Band gaps across crystals that contain cadmium

For 9 crystals that contain cadmium, the band gaps were calculated with PBE+D3(BJ). The calculations were run in GPAW 26.7.0, and the results are collected in the table below. The structures were not relaxed at the level used here. They were relaxed beforehand with r2SCAN. The mean atomic mass is determined by the formula and does not depend on the calculations.

| crystal | structure | mean atomic mass (u) | band gap (eV) |
|---|---|---|---|
| MgZnCd2Te4 | Cm | 103.11 | 1.099 |
| Cd2TeSe | R3m | 107.85 | 0.212 |
| Cd3HgSe4 | Pc | 106.71 | 0.198 |
| CdAs2 | I4_122 | 87.42 | 0.253 |
| Cd2TeSe | P3m1 | 107.85 | 0.220 |
| ZnCd3Se4 | Pc | 89.81 | 0.697 |
| Zn2CdSeS2 | P3m1 | 64.38 | 0.713 |
| CdSb2 | Pna2_1 | 118.64 | 0.626 |
| Zn4Cd2SnPbTe8 | Pm | 114.57 | 0.913 |

The band gap ranges from 0.198 eV for Cd3HgSe4 to 1.099 eV for MgZnCd2Te4. There is no discernible relation between the mean atomic mass and the band gap in these data.

The calculations leave open whether all of these crystals can be made. Some exist only on paper.